Calculated change in volume per atom, substitution energy and distance to the site's neighbours of point defects in crystals that contain silicon

We calculated the change in volume per atom, substitution energy and distance to the site's neighbours of 11 point defects in crystals that contain silicon with r2SCAN, using VASP, and collect the results in the table below.

| crystal | crystal structure | defect | change in volume (%) | substitution energy (eV) | mean distance to neighbours (Å) |
|---|---|---|---|---|---|
| Hf2SiSnO8 | I-4m2 | V-doped, cell of 24 atoms | -2.608 | 5.47 | 1.92 |
| TiSiC2 | P3m1 | B-doped, cell of 36 atoms | -1.708 | 3.29 | 1.78 |
| PtSi | Pnma | Re-doped, cell of 32 atoms | -0.393 | 0.59 | 2.65 |
| Cr3Si | Pm-3n | Co-doped, cell of 32 atoms | -0.179 | 0.70 | 2.60 |
| W2MoSi6 | C222 | Nb-doped, cell of 36 atoms | 0.643 | -0.32 | 2.63 |
| Si2GeSn | Pmm2 | Al-doped, cell of 24 atoms | 0.705 | 0.44 | 2.61 |
| Si11Sn | P3m1 | Sb-doped, cell of 48 atoms | 0.979 | 1.00 | 2.58 |
| Si3N4 | I-43d | C-doped, cell of 28 atoms | 1.241 | 3.19 | 1.82 |
| Si5C3 | P-43m | In-doped, cell of 32 atoms | 1.583 | 4.52 | 2.37 |
| SnSiO4 | P-42_1m | Bi-doped, cell of 24 atoms | 3.371 | 3.86 | 2.16 |
| MgSiN2 | R-3m | Au-doped, cell of 28 atoms | 4.121 | 7.51 | 2.27 |

- Of all entries, the substitution energy is highest for Au-doped MgSiN2, at 7.51 eV, and lowest for Nb-doped W2MoSi6, at -0.32 eV.
- A larger distance to the site's neighbours is, for most of the crystals, accompanied by a lower substitution energy.
- For Au-doped MgSiN2 and B-doped TiSiC2 the trend is reversed: Au-doped MgSiN2 has the larger distance to the site's neighbours of the two (2.27 Å against 1.78 Å), while its substitution energy is higher (7.51 eV against 3.29 eV).

Defect energies are reported for neutral defects, taking the pure elements as the source and sink of exchanged atoms.